# Minimum direct gaps for a set of crystals of space group Cmmm

The table below lists the calculated minimum direct gaps of 10 crystals of space group Cmmm, obtained with PBE in CP2K 2026.2. Structural relaxation was not part of these runs: it had been done before with LDA. The mean atomic mass is not a calculated result: it follows directly from the formula.

\begin{tabular}{lrr}
\hline
crystal & minimum direct gap (eV) & mean atomic mass (u) \\
\hline
ZnPbF4 & 3.52 & 58.1 \\
ZrTiO4 & 2.30 & 33.8 \\
ZrTi3O8 & 2.18 & 30.2 \\
NbInO4 & 2.10 & 45.3 \\
MgZnO2 & 2.05 & 30.4 \\
NbAlO4 & 1.41 & 30.6 \\
ZnHgF4 & 1.34 & 57.0 \\
TiSiO4 & 1.07 & 23.3 \\
NbAsO4 & 0.51 & 38.6 \\
NbSbO4 & 0.39 & 46.4 \\
\hline
\end{tabular}

The minimum direct gap ranges from 0.39 eV for NbSbO4 up to 3.52 eV for ZnPbF4. If the crystals are sorted by mean atomic mass, the minimum direct gap column does not follow in any clear way. Splitting the table helps. For the 4 crystals that contain niobium, the mean minimum direct gap is 1.10 eV, and for the remaining ones it is 2.08 eV. Both ZnPbF4 and ZnHgF4 have close values of mean atomic mass (58.1 u and 57.0 u), yet ZnPbF4 has a minimum direct gap of 3.52 eV and ZnHgF4 one of 1.34 eV.